Each row of the table belongs to one of 11 crystals that contain antimony and shows its minimum direct gap and formation energy, as Quantum ESPRESSO 7.5 calculates them with rev-vdW-DF2.

```
crystal,structure,minimum direct gap (eV),formation energy (eV/atom)
Sb2S3,Pnma,1.2,-0.38
SiPbSbP,R3m,1.1,0.12
AuSbF4,Cmmm,0.5,-1.48
GeSb2S4,R3m,0.2,-0.32
Sn2SbS2Cl3,Cmc2_1,1.0,-0.77
ScSbSe3,R3m,0.9,-0.98
BiSbTe2Se,Cm,0.3,-0.21
Sc3SbTe4Se2,Pm,0.6,-1.09
ScSbTe2Se,R3m,0.3,-0.78
GeBi2Sb2Se7,P-3m1,0.2,-0.31
B2SbN3,C2/m,0.7,-0.43
```

The lowest formation energy belongs to AuSbF4 (-1.48 eV/atom), the highest formation energy to SiPbSbP (0.12 eV/atom). In this table, the minimum direct gap and the formation energy show no clear relation. If we average over the 3 crystals that contain scandium, we obtain a formation energy of -0.95 eV/atom. The remaining crystals give -0.47 eV/atom.